Table of minimum direct gap and ionisation energy for films that contain gallium

The values in the following table are minimum direct gap and ionisation energy for 12 films that contain gallium, all computed with HSE06 in VASP 6.6.1. These calculations start from structures relaxed earlier with PBEsol.

<table>
<tr><th>crystal</th><th>crystal structure</th><th>film</th><th>minimum direct gap (eV)</th><th>ionisation energy (eV)</th></tr>
<tr><td>GaIn2As3(010)</td><td>Imm2</td><td>12.6 Å</td><td>1.2</td><td>5.155</td></tr>
<tr><td>GaCuTe2(110)</td><td>I-42d</td><td>4.2 Å</td><td>2.2</td><td>5.530</td></tr>
<tr><td>GaInAs2(11-20)</td><td>P3m1</td><td>8.3 Å</td><td>1.9</td><td>5.495</td></tr>
<tr><td>Ga4InP5(11-20)</td><td>R3m</td><td>7.8 Å</td><td>2.4</td><td>5.758</td></tr>
<tr><td>GaAgTe2(110)</td><td>I-42d</td><td>4.5 Å</td><td>2.7</td><td>6.058</td></tr>
<tr><td>Ga3SbAs2(100)</td><td>I-4m2</td><td>8.2 Å</td><td>1.4</td><td>5.042</td></tr>
<tr><td>GaAs(110)</td><td>zinc blende</td><td>4.0 Å</td><td>2.5</td><td>5.646</td></tr>
<tr><td>ScGaO3(10-10)</td><td>P6_3/mmc</td><td>11.4 Å</td><td>3.2</td><td>5.832</td></tr>
<tr><td>GaSb(11-20)</td><td>wurtzite</td><td>8.6 Å</td><td>1.9</td><td>5.141</td></tr>
<tr><td>Al3GaSb3P(010)</td><td>Cm</td><td>4.2 Å</td><td>2.2</td><td>5.649</td></tr>
<tr><td>Al2Ga2InP5(100)</td><td>I-4m2</td><td>7.8 Å</td><td>2.3</td><td>5.785</td></tr>
<tr><td>GaIn2As2P(11-20)</td><td>P3m1</td><td>4.2 Å</td><td>2.5</td><td>5.630</td></tr>
</table>

The highest ionisation energy in the table belongs to GaAgTe2(110) (6.058 eV), the lowest to Ga3SbAs2(100) (5.042 eV). Crystals with a higher ionisation energy tend to have a larger minimum direct gap as well, though not in every case.

For Al2Ga2InP5(100) and GaAs(110) the order is different: Al2Ga2InP5(100) has the higher ionisation energy (5.785 eV versus 5.646 eV), while its minimum direct gap (2.3 eV) is smaller than that of GaAs(110) (2.5 eV). The 3 crystals that contain antimony have a mean ionisation energy of 5.277 eV, the others one of 5.654 eV.